## Computed density and volume per atom across a set of crystals that contain copper

This table reports the density and volume per atom of 13 crystals that contain copper, calculated with PBEsol using VASP 6.6.1. Unlike the other columns, the mean atomic mass comes from the formula alone, not from the calculations.

| crystal | density (g/cm³) | volume per atom (Å³) | mean atomic mass (u) |
|---|---|---|---|
| CuAu (P4/mmm) | 15.25 | 14.18 | 130 |
| HfCuSn (P6_3mc) | 11.16 | 17.89 | 120 |
| Cu3Sn (Fm-3m) | 9.23 | 13.91 | 77 |
| Mn3Cu (Cu3Au type) | 9.00 | 10.53 | 57 |
| LaCuSb2 (P4/nmm) | 7.70 | 24.04 | 111 |
| Cu2ZnSnSe4 (I-4) | 5.73 | 22.73 | 78 |
| ZnCu (zinc blende) | 5.33 | 20.08 | 64 |
| Ni6CuS16 (R-3) | 4.53 | 14.80 | 40 |
| SrCuSi (P6_3/mmc) | 4.50 | 22.07 | 60 |
| MgCu2Br4 (P-1) | 4.43 | 25.23 | 67 |
| Al3Cu (Cu3Au type) | 4.06 | 14.76 | 36 |
| YCuCl4 (P4/mmm) | 3.79 | 21.48 | 49 |
| LiCu2Cl3 (Cmmm) | 3.45 | 19.27 | 40 |

Crystals with a higher density tend to have a higher mean atomic mass as well. Compared with MgCu2Br4, Mn3Cu has a higher density (9.00 g/cm³ vs. 4.43 g/cm³) and still a lower mean atomic mass (57 u vs. 67 u), contrary to the trend. The lower density of MgCu2Br4 compared with Mn3Cu comes from the volume per atom, which is 25.23 Å³ against 10.53 Å³. This larger volume more than makes up for the heavier atoms of MgCu2Br4. Among these crystals, CuAu has the highest density, 15.25 g/cm³, and LiCu2Cl3 the lowest density, 3.45 g/cm³.